**Results for films with (010) faces: mean nearest-neighbour distance and surface energy**

Using UPET at the PET-OMat-S level, we calculated the mean nearest-neighbour distance and surface energy of 10 films with (010) faces. The results are tabulated below.

```
crystal           crystal structure    film  mean nearest-neighbour distance (Å)  surface energy (J/m²)
ZrTe(010)                      Pnma   3.7 Å                                2.914                  0.674
Sb4Te5Se(010)                    Cm   6.3 Å                                2.821                  0.262
ZnCd3Te2Se2(010)                 Cm   6.6 Å                                2.609                  0.222
Al7Co(010)                     C2/m   7.1 Å                                2.607                  1.090
W3Si4Ge2(010)                  Fmm2  13.8 Å                                2.573                  1.617
ZrHfSi2(010)                 P2_1/m   7.6 Å                                2.564                  1.818
Ti2VSi3(010)                   Amm2   5.6 Å                                2.536                  2.002
MnFe3(010)                     Cmmm   4.0 Å                                2.389                  2.491
Sc3InN4(010)                   C2/m   8.1 Å                                2.155                  2.299
CoNiB2(010)                    Amm2   4.3 Å                                1.924                  2.781
```

Crystals with a higher surface energy generally have a smaller mean nearest-neighbour distance, although the trend is not without exceptions. For ZrTe(010) and ZnCd3Te2Se2(010) the pattern is reversed: ZrTe(010) has the higher surface energy (0.674 J/m² vs 0.222 J/m²) but the larger mean nearest-neighbour distance (2.914 Å vs 2.609 Å). The largest mean nearest-neighbour distance in the table belongs to ZrTe(010), at 2.914 Å, and the smallest to CoNiB2(010), at 1.924 Å.